Longitudinal speed of sound and volume per atom across crystals that contain lithium

Below you'll find longitudinal speed of sound and volume per atom for 18 crystals that contain lithium. These are calculated values (SevenNet-0, run in SevenNet 0.13.0).

```
crystal         structure  longitudinal speed of sound (km/s)  volume per atom (Å³)
Li2NbVO6             Amm2                                 5.2                  13.8
KLiNb2Se4           P-3m1                                 4.3                  20.9
Li4Ag4SO3            Imm2                                 3.7                  16.2
LiMgAlF6            P-31c                                 6.8                  10.3
LiInSn2O6              R3                                 5.5                  12.4
LiZr2BiO6              R3                                 4.9                  13.7
LiInO                C2/m                                 4.0                  16.8
Na2LiAlF6           Fm-3m                                 5.8                  11.3
LiCo2Si           Heusler                                 6.4                  10.3
LiBiO3               R-3c                                 4.9                  12.7
Li2SnTe3               Cm                                 2.4                  32.7
Li4CuAgAu2O4         Fmm2                                 3.6                  13.1
NaLiTa2O6            Cmmm                                 6.3                  11.9
LiGaS2              I-42d                                 4.8                  20.5
LiNbS2              P-6m2                                 4.5                  16.0
Li3SbO4            I4/mmm                                 6.2                   9.6
LiCuAg               Imma                                 4.1                  16.9
LiCl          zinc blende                                 4.4                  21.1
```

Crystals with a higher longitudinal speed of sound mostly have a smaller volume per atom, though not in every case. A case that breaks the pattern is LiGaS2. Its longitudinal speed of sound is higher than that of Li4CuAgAu2O4 (4.8 km/s vs. 3.6 km/s), and still its volume per atom is larger, 20.5 Å³ against 13.1 Å³ for Li4CuAgAu2O4. A further case is LiCl versus Li4Ag4SO3: with 4.4 km/s against 3.7 km/s, LiCl has a higher longitudinal speed of sound, but with 21.1 Å³ against 16.2 Å³, its volume per atom is larger. Of all the crystals listed, Li2SnTe3 has the largest volume per atom and Li3SbO4 the smallest volume per atom: 32.7 Å³ and 9.6 Å³, respectively.